**Worked example: minimum direct gaps of crystals of two elements**

Let us work through a set of 9 crystals of two elements. Their minimum direct gaps were calculated with GPAW at the HSE06@PBE level and are listed below. A relaxation with r2SCAN provided the crystal structures for these calculations. The mean atomic mass is not a result of the calculations. It follows directly from the chemical formula.

| crystal | structure | mean atomic mass (u) | minimum direct gap (eV) |
|---|---|---|---|
| Sr2Ge | Pnma | 82.62 | 0.85 |
| Si7Sn | Cm | 39.41 | 0.90 |
| Si7Ge | Amm2 | 33.65 | 1.20 |
| Ga2S3 | C2/m | 47.13 | 1.50 |
| MgSe | NiAs type | 51.64 | 3.39 |
| RbI | rock salt | 106.18 | 4.74 |
| Y2O3 | P-42_1c | 45.16 | 5.00 |
| ZrO2 | I4_1/amd | 41.07 | 6.10 |
| Lu2O3 | R-3c | 79.59 | 6.18 |

The largest minimum direct gap in the table belongs to Lu2O3 (6.18 eV). The smallest belongs to Sr2Ge (0.85 eV). Comparing mean atomic mass with minimum direct gap, we find no clear relation between the two in this table.